Crystals that contain aluminium and their volume per atom, formation energy and density

For 15 crystals that contain aluminium, volume per atom, formation energy and density were calculated with the unnamed code at the HSE06 level, and the results are collected below. As for the mean atomic mass, it is given by the formula rather than computed.

| crystal | volume per atom (Å³) | formation energy (eV/atom) | mean atomic mass (u) | density (g/cm³) |
|---|---|---|---|---|
| Al5As2PN2 (R3m) | 16.94 | -0.57 | 34 | 3.370 |
| Al5Cu (Pmmm) | 15.53 | -0.03 | 33 | 3.536 |
| Al2Ga4As3P3 (P3m1) | 21.66 | -0.53 | 54 | 4.155 |
| AlAgS2 (P3m1) | 18.39 | -0.83 | 50 | 4.492 |
| GaAlN2 (Cmmm) | 11.34 | -0.99 | 31 | 4.564 |
| AlGa3As3P (Pmm2) | 22.29 | -0.52 | 61 | 4.581 |
| Al2Ga2GeSb2Te (C2) | 28.02 | -0.26 | 80 | 4.720 |
| Al2CuAsTe2 (I-4m2) | 25.96 | -0.53 | 75 | 4.773 |
| Al3NiCu2 (P4/mmm) | 12.67 | -0.39 | 44 | 5.828 |
| AlGa2Cu3O6 (C2/m) | 10.64 | -1.68 | 38 | 5.893 |
| V6AlSn (Pm-3) | 14.10 | -0.17 | 56 | 6.642 |
| V12AlSn3 (Fm-3) | 14.54 | -0.16 | 62 | 7.096 |
| AlCuPd2 (Pmmm) | 13.80 | -0.71 | 76 | 9.126 |
| AlCu2W (P4/mmm) | 13.20 | 0.10 | 84 | 10.627 |
| NbAl2W5 (P-4m2) | 15.52 | -0.12 | 133 | 14.262 |

At 14.262 g/cm³, the density of NbAl2W5 is the highest in the set, while Al5As2PN2 comes lowest with 3.370 g/cm³. Looking across the table, density and mean atomic mass tend to rise together, although the trend is not strict. The trend does not hold for AlGa2Cu3O6 and AlGa3As3P. Although AlGa2Cu3O6 has the higher density (5.893 g/cm³ against 4.581 g/cm³), its mean atomic mass is lower: 38 u against 61 u. Despite heavier atoms, AlGa3As3P is less dense than AlGa2Cu3O6. Each atom of AlGa3As3P occupies 22.29 Å³, each of AlGa2Cu3O6 only 10.64 Å³, and with density being mean atomic mass over volume per atom, this explains the result. For the rest of the table the mean density is 6.797 g/cm³, whereas the 3 crystals that contain phosphorus average 4.035 g/cm³.